## Computed minimum optical phonon frequency, density and maximum zone-centre phonon frequency without LO shift for crystals of space group P4mm that contain sulfur

For 13 crystals of space group P4mm that contain sulfur I calculated minimum optical phonon frequency, density and maximum zone-centre phonon frequency without LO shift with PET-MAD-S 1.6. The runs were done in UPET 0.3.1, and the results are in the table.

```json
[
  {"crystal": "W3MoS12", "min. optical phonon at Γ (cm⁻¹)": -90.49, "density (g/cm³)": 3.799, "max. phonon at Γ, no LO shift (cm⁻¹)": 534.6},
  {"crystal": "CaHfSb2S2", "min. optical phonon at Γ (cm⁻¹)": -73.34, "density (g/cm³)": 6.321, "max. phonon at Γ, no LO shift (cm⁻¹)": 289.9},
  {"crystal": "Li2Mg2CS", "min. optical phonon at Γ (cm⁻¹)": -144.64, "density (g/cm³)": 1.848, "max. phonon at Γ, no LO shift (cm⁻¹)": 529.7},
  {"crystal": "BaHfSb2S2", "min. optical phonon at Γ (cm⁻¹)": -112.19, "density (g/cm³)": 6.721, "max. phonon at Γ, no LO shift (cm⁻¹)": 291.3},
  {"crystal": "Zn3Pb3Se4S2", "min. optical phonon at Γ (cm⁻¹)": -159.53, "density (g/cm³)": 6.769, "max. phonon at Γ, no LO shift (cm⁻¹)": 336.0},
  {"crystal": "HfPbSb2S2", "min. optical phonon at Γ (cm⁻¹)": -74.10, "density (g/cm³)": 7.816, "max. phonon at Γ, no LO shift (cm⁻¹)": 279.1},
  {"crystal": "Na2Mg2CS", "min. optical phonon at Γ (cm⁻¹)": 68.95, "density (g/cm³)": 2.104, "max. phonon at Γ, no LO shift (cm⁻¹)": 522.9},
  {"crystal": "BaPd2CS", "min. optical phonon at Γ (cm⁻¹)": 38.45, "density (g/cm³)": 6.959, "max. phonon at Γ, no LO shift (cm⁻¹)": 408.6},
  {"crystal": "BaSrCu2S2F2", "min. optical phonon at Γ (cm⁻¹)": 55.25, "density (g/cm³)": 5.285, "max. phonon at Γ, no LO shift (cm⁻¹)": 312.4},
  {"crystal": "Mg2Ag2CS", "min. optical phonon at Γ (cm⁻¹)": -82.33, "density (g/cm³)": 4.800, "max. phonon at Γ, no LO shift (cm⁻¹)": 555.4},
  {"crystal": "ZnSn2Pb3S6", "min. optical phonon at Γ (cm⁻¹)": -156.01, "density (g/cm³)": 6.168, "max. phonon at Γ, no LO shift (cm⁻¹)": 338.0},
  {"crystal": "Hg3Pb3Se4S2", "min. optical phonon at Γ (cm⁻¹)": -44.71, "density (g/cm³)": 8.510, "max. phonon at Γ, no LO shift (cm⁻¹)": 238.8},
  {"crystal": "Mg3Pb3Se4S2", "min. optical phonon at Γ (cm⁻¹)": -126.40, "density (g/cm³)": 6.013, "max. phonon at Γ, no LO shift (cm⁻¹)": 352.8}
]
```

As maximum zone-centre phonon frequency without LO shift goes up, density mostly goes down: entries with a higher maximum zone-centre phonon frequency without LO shift usually show a lower density. Compare BaPd2CS with BaSrCu2S2F2: maximum zone-centre phonon frequency without LO shift 408.6 cm⁻¹ against 312.4 cm⁻¹, so BaPd2CS has the higher maximum zone-centre phonon frequency without LO shift. Its density, 6.959 g/cm³, is still higher than the 5.285 g/cm³ of BaSrCu2S2F2. Another case of this kind concerns Zn3Pb3Se4S2 and CaHfSb2S2. Of the two, Zn3Pb3Se4S2 has the higher maximum zone-centre phonon frequency without LO shift, 336.0 cm⁻¹ as opposed to 289.9 cm⁻¹, whereas its density is higher: 6.769 g/cm³ against 6.321 g/cm³ for CaHfSb2S2. Mean density: 3.691 g/cm³ for the 4 crystals that contain magnesium, 6.483 g/cm³ for the remaining ones.

In this table an imaginary frequency is listed as a negative number. Any such entry shows that the structure, as given, is not stable.